This data set lists the reflectance at 589 nm and volume per atom of 13 crystals that contain oxygen. All values were calculated with PBEsol in VASP.

```
crystal           structure  reflectance at 589 nm (%)  volume per atom (Å³)
LaTeO                  Cmce                      38.16                 22.89
Ba2TaBiO6              C2/m                      19.90                 15.67
BaHfP2O8              P-3m1                       8.40                 14.79
Ba2HfTiO6             Fm-3m                      19.16                 13.35
NbPbO3     cubic perovskite                      18.73                 13.16
CdO               rock salt                      22.91                 13.04
SrMoO3               I4/mcm                      84.46                 12.37
Sr2TaAlO6             Fm-3m                      14.86                 11.76
LaTiAl2O6             P-3m1                      13.26                 11.51
VInO3                   R3c                      17.08                 11.07
TiO2                   Pbca                      25.17                 10.67
Ti2FeNiO6                R3                      29.31                  9.99
Co2NiCuO4              P2/m                      48.42                  9.49
```

No consistent link between volume per atom and reflectance at 589 nm is apparent in these data. The values of reflectance at 589 nm span from 8.40 % (BaHfP2O8) up to 84.46 % (SrMoO3).